The table below lists the elastic constant C13, shear modulus and density of 6 crystals of space group R3m, all of which were calculated with PET-OMAD-S+D3(BJ) in UPET 0.3.1.

| crystal | C13 (GPa) | shear modulus (GPa) | density (g/cm³) |
|---|---|---|---|
| Sc2AlGa2N5 | 101.03 | 156.1 | 5.61 |
| Ga3In2P5 | 44.35 | 36.5 | 4.57 |
| Al7Sb2As5 | 37.50 | 32.1 | 4.02 |
| Al2SeS | 12.28 | 24.1 | 3.14 |
| Al4InP5 | 48.46 | 38.8 | 3.01 |
| Mg5TeS4 | 37.80 | 15.3 | 2.65 |

The elastic constant C13 and the shear modulus appear to be linked, since a higher elastic constant C13 generally comes with a higher shear modulus in this set. Mg5TeS4 does not follow this trend, however: its elastic constant C13 is higher than that of Al7Sb2As5 (37.80 GPa against 37.50 GPa), yet its shear modulus, 15.3 GPa, is lower than the 32.1 GPa of Al7Sb2As5. At 156.1 GPa, the shear modulus of Sc2AlGa2N5 is the highest in the table, whereas Mg5TeS4 has the lowest shear modulus, with 15.3 GPa.